The table lists the density, Young's modulus and Poisson's ratio of 10 crystals that contain nitrogen, calculated with PET-MAD-S 1.6 in UPET 0.3.1.

```
crystal,structure,density (g/cm³),Young's modulus (GPa),Poisson's ratio
RuMoN2,R-3m,9.500,271,0.3400
Sc4CN3,Pm-3m,4.192,350,0.1792
HfNb2VN4,P-6m2,9.441,436,0.2204
Ti2Mo2CN,Imm2,6.991,239,0.3132
Zr2WMoN4,P-6m2,8.433,74,0.4463
SrTaNO2,I4/mcm,8.061,299,0.2217
InAlN2,R3m,5.469,213,0.2899
Th3YN4,Pm-3m,10.633,211,0.2815
LiScNCl,R3m,2.993,113,0.2489
Sc3AlN4,Pm-3m,4.244,409,0.1817
```

Of the crystals in the table, HfNb2VN4 has the highest Young's modulus (436 GPa) and Zr2WMoN4 has the lowest Young's modulus (74 GPa). Crystals with a higher Poisson's ratio tend to have a lower Young's modulus, though not without exception. Compare RuMoN2 with LiScNCl: the Poisson's ratio is higher for RuMoN2 (0.3400) than for LiScNCl (0.2489), while the Young's modulus of RuMoN2 (271 GPa) is higher than that of LiScNCl (113 GPa). This is an exception to the tendency.